Computed transverse speed of sound, minimum optical phonon frequency and longitudinal speed of sound for a set of crystals of space group R3m

The table lists the transverse speed of sound, minimum optical phonon frequency and longitudinal speed of sound of 13 crystals of space group R3m, calculated with PET-OMat-S in UPET.

```
crystal       transverse speed of sound (km/s)  min. optical phonon at Γ (cm⁻¹)  longitudinal speed of sound (km/s)
Si8PbC                                     2.7                             24.5                                5.46
Al4As3P                                    3.5                             59.8                                6.16
ZnAlPS                                     3.6                             88.3                                6.40
SrTiNi2P2                                  2.9                             73.8                                5.49
CoNi2Pd2                                   2.7                             63.2                                5.30
In5As4P                                    2.3                             32.0                                4.06
YZnFeO4                                    3.4                             93.4                                6.60
InHgPSe                                    1.9                             32.0                                3.52
Al2PN                                      4.7                            157.7                                8.40
Al3Ga2Sb3As2                               2.7                             36.6                                4.60
Hf2Nb2RuN5                                 3.2                             67.8                                6.15
Ga3In4Sb6As                                2.0                             21.1                                3.59
Cd4HgSe4S                                  1.6                             20.9                                3.40
```

Among the listed crystals, the minimum optical phonon frequency of Al2PN is highest and that of Cd4HgSe4S is lowest, with 157.7 cm⁻¹ and 20.9 cm⁻¹ respectively. In general, a higher minimum optical phonon frequency goes with a higher longitudinal speed of sound in this table, although the relation does not hold for every pair. An exception to this tendency is SrTiNi2P2: its minimum optical phonon frequency is higher than that of Al4As3P (73.8 cm⁻¹ against 59.8 cm⁻¹), yet its longitudinal speed of sound is lower (5.49 km/s against 6.16 km/s). The 3 crystals that contain indium have a mean minimum optical phonon frequency of 28.4 cm⁻¹, the remaining ones a mean of 68.6 cm⁻¹.